Mean nearest-neighbour distance, formation energy and density in a set of crystals that contain sulfur

For 18 crystals that contain sulfur the calculated mean nearest-neighbour distance, formation energy and density are given below. The calculations used rVV10 and were run in the unnamed code. The mean atomic masses were worked out from the formulas alone.

| crystal | mean nearest-neighbour distance (Å) | formation energy (eV/atom) | density (g/cm³) | mean atomic mass (u) |
|---|---|---|---|---|
| Sc4Te2SeS3 (Cm) | 2.6845 | -1.64 | 4.11 | 61.02 |
| TiPtS4 (C2/m) | 2.4467 | -0.88 | 5.20 | 61.86 |
| ZrNbTe2S2 (P-6m2) | 2.7417 | -0.83 | 5.73 | 83.91 |
| NbTeS (R3m) | 2.6184 | -0.76 | 5.81 | 84.19 |
| W3Te2S4 (P1) | 2.5105 | -0.58 | 8.01 | 103.88 |
| VMnP2S6 (C2) | 2.1639 | -0.57 | 3.00 | 36.02 |
| Pb4TeSeS2 (Pm) | 2.9314 | -0.55 | 7.38 | 137.44 |
| ZnS (Cmcm) | 2.4561 | -0.54 | 4.21 | 48.72 |
| Ga2Ge2S5 (P-3m1) | 2.5620 | -0.51 | 4.08 | 49.45 |
| Sn3SeS5 (R3) | 2.6367 | -0.46 | 4.54 | 66.16 |
| PbBi2Te2S2 (R-3m) | 3.0494 | -0.44 | 7.17 | 134.93 |
| GeS (Cmcm) | 2.4051 | -0.39 | 4.05 | 52.34 |
| In2Bi2Te3S3 (Pm) | 2.8053 | -0.36 | 6.26 | 112.66 |
| MoS3 (Cmcm) | 2.2534 | -0.33 | 3.54 | 48.03 |
| Ge4PbTe4S (R3m) | 2.8765 | -0.22 | 5.94 | 104.02 |
| GeSb2S4 (R-3m) | 2.5815 | -0.12 | 4.51 | 63.48 |
| H2C4SN (P2_1/c) | 1.2734 | -0.01 | 1.74 | 12.02 |
| PtS2 (P6_3/mmc) | 2.4873 | 0.07 | 7.46 | 86.40 |

In most pairs of crystals, the one with the higher mean atomic mass also has the larger mean nearest-neighbour distance. For PtS2 and Sc4Te2SeS3 the order is different: PtS2 has the higher mean atomic mass (86.40 u versus 61.02 u), while its mean nearest-neighbour distance (2.4873 Å) is smaller than that of Sc4Te2SeS3 (2.6845 Å). PbBi2Te2S2 has the largest mean nearest-neighbour distance here, at 3.0494 Å, and H2C4SN the smallest, at 1.2734 Å.